## Crystals of space group P-4m2 and their formation energy, mean nearest-neighbour distance and density

We consider 17 crystals of space group P-4m2. Their formation energy, mean nearest-neighbour distance and density were calculated with UPET at the PET-OMat-S level and are listed below.

<table>
<tr><th>crystal</th><th>formation energy (eV/atom)</th><th>mean nearest-neighbour distance (Å)</th><th>density (g/cm³)</th></tr>
<tr><td>KLiMoN2</td><td>-0.390</td><td>2.1600</td><td>3.5</td></tr>
<tr><td>KCuMoN2</td><td>0.023</td><td>2.2078</td><td>4.5</td></tr>
<tr><td>Mg2CdAs2</td><td>-0.356</td><td>2.7185</td><td>4.7</td></tr>
<tr><td>Ti8N5</td><td>-1.474</td><td>2.0586</td><td>4.9</td></tr>
<tr><td>Cd4TeSeS2</td><td>-0.573</td><td>2.6397</td><td>5.1</td></tr>
<tr><td>NaZnCuTe2</td><td>-0.312</td><td>2.7647</td><td>5.1</td></tr>
<tr><td>TlCuS2</td><td>-0.227</td><td>2.3968</td><td>6.0</td></tr>
<tr><td>Al2Co2CuRh</td><td>0.057</td><td>2.4206</td><td>6.1</td></tr>
<tr><td>Sn3C</td><td>0.585</td><td>2.4681</td><td>6.1</td></tr>
<tr><td>HfGe2Sn</td><td>0.270</td><td>2.6722</td><td>6.2</td></tr>
<tr><td>Nb4Pd3P8</td><td>-0.517</td><td>2.5141</td><td>6.7</td></tr>
<tr><td>La2InNiSb4</td><td>-0.617</td><td>3.0371</td><td>7.4</td></tr>
<tr><td>TiAl2Co2W</td><td>-0.235</td><td>2.4864</td><td>8.3</td></tr>
<tr><td>Y2MnNiPb2</td><td>-0.290</td><td>2.8880</td><td>8.3</td></tr>
<tr><td>Ca2HfMnBi4</td><td>-0.309</td><td>3.0970</td><td>8.4</td></tr>
<tr><td>AlFeCu3Pd3</td><td>-0.248</td><td>2.6361</td><td>9.1</td></tr>
<tr><td>Ni3Pt3P2</td><td>-0.078</td><td>2.4872</td><td>13.0</td></tr>
</table>

Knowing the formation energy of a crystal in this table does not allow a reliable estimate of its density. The highest formation energy is found for Sn3C and the lowest for Ti8N5.